### Crystals of two elements: density and volume per atom

None of the values in this table are measured. The density and volume per atom of these 13 crystals of two elements come from RPBE+D3(BJ) calculations carried out in VASP. One column is not a result of the calculations at all: the mean atomic mass is given by the formula.

```
crystal             density (g/cm³)  volume per atom (Å³)  mean atomic mass (u)
Ta2N (CdI2 type)              17.43                 11.94                125.30
ZnSe (zinc blende)             5.73                 20.90                 72.18
HfO2 (fluorite)               11.49                 10.14                 70.16
SnO2 (fluorite)                7.90                 10.56                 50.24
ZnS (zinc blende)              4.46                 18.16                 48.72
BAs (Pmmm)                     5.20                 13.69                 42.87
GaN (zinc blende)              6.42                 10.82                 41.87
Fe2O3 (R-3c)                   6.24                  8.50                 31.94
TiO2 (P4_2/mnm)                4.43                  9.97                 26.62
AlN (zinc blende)              3.49                  9.76                 20.49
Al2O3 (P-3m1)                  3.17                 10.69                 20.39
Al2O3 (R-3c)                   4.14                  8.18                 20.39
BN (P6_3/mmc)                  2.50                  8.25                 12.41
```

If we sort the table by volume per atom, ZnSe comes out on top with 20.90 Å³ and Al2O3 (R-3c) at the bottom with 8.18 Å³. You will see that mean atomic mass and volume per atom tend to rise together: where the mean atomic mass is higher, the volume per atom is mostly larger as well.

The tendency does not hold everywhere. Take Fe2O3 and Al2O3 (P-3m1): Fe2O3 has the higher mean atomic mass, 31.94 u against 20.39 u, but its volume per atom of 8.50 Å³ is smaller than the 10.69 Å³ of Al2O3 (P-3m1). Among the crystals that contain oxygen, of which there are 6, the volume per atom averages 9.67 Å³. The rest of the table averages 13.36 Å³.